Calculated electron affinity and mean nearest-neighbour distance of films that contain selenium

We consider 11 films that contain selenium. For each of them, electron affinity and mean nearest-neighbour distance were calculated with PBEsol, using the unnamed plane-wave code.

| crystal | crystal structure | film | electron affinity (eV) | mean nearest-neighbour distance (Å) |
|---|---|---|---|---|
| Pb5Te2Se2S(010) | R3m | 4.4 Å | 3.401 | 2.820 |
| Mg2CdSeS2(100) | Cmc2_1 | 18.5 Å | 3.750 | 2.452 |
| Mg2CdSe3(010) | Cc | 6.3 Å | 3.728 | 2.530 |
| InCuSe2(11-20) | R3m | 8.2 Å | 4.511 | 2.416 |
| ZrSe2(100) | P2_1/c | 19.2 Å | 5.312 | 2.610 |
| Sc2GeTe3Se(010) | Imm2 | 11.6 Å | 4.336 | 2.699 |
| CdSe(10-10) | wurtzite | 18.6 Å | 4.762 | 2.603 |
| InAgSe2(100) | P4/nmm | 7.9 Å | 4.532 | 2.561 |
| Zn5Te4Se(11-20) | R3m | 4.2 Å | 3.031 | 2.500 |
| Cd5SeS4(11-20) | R3m | 6.2 Å | 4.130 | 2.482 |
| ZnCdSeS(11-20) | R3m | 4.0 Å | 3.685 | 2.367 |

- Look at the column for the electron affinity. Its largest entry, 5.312 eV, is that of ZrSe2(100). Its smallest entry, 3.031 eV, is that of Zn5Te4Se(11-20).
- We look for a trend between the electron affinity and the mean nearest-neighbour distance. This table shows none.
- We now average the electron affinity over two groups. For the 3 crystals that contain tellurium, the mean is 3.589 eV. For all others it is 4.301 eV.